### Gap between filled and empty levels and distance to the site's neighbours in a set of point defects in crystals that contain bromine

The table below lists gap between filled and empty levels and distance to the site's neighbours for 6 point defects in crystals that contain bromine, calculated with rev-vdW-DF2 in VASP.

| crystal | crystal structure | defect | gap between filled and empty levels (eV) | mean distance to neighbours (Å) |
|---|---|---|---|---|
| BrF3 | Cmc2_1 | 25% Te | 0.481 | 1.9235 |
| Ga2AsBr | R3m | 14.3% S, −0.5% biaxial strain in the (0001) plane | 0.000 | 2.4135 |
| BeBr2 | Ibam | 25% Se | 0.244 | 2.1949 |
| BiBr3 | C2/m | Si-doped, cell of 32 atoms | 0.216 | 2.5955 |
| TiBr3 | R-3 | 25% Mn | 0.000 | 2.6239 |
| AuBr | P4_2/ncm | 25% Pt | 0.000 | 2.4351 |

Broadly, a larger distance to the site's neighbours comes with a smaller gap between filled and empty levels in this table, although the pattern is not strict. The tendency does not hold for Si-doped BiBr3 and Ga2AsBr with 14.3% S. Although Si-doped BiBr3 has the larger distance to the site's neighbours, 2.5955 Å compared with 2.4135 Å, its gap between filled and empty levels of 0.216 eV is larger than the 0.000 eV of Ga2AsBr with 14.3% S.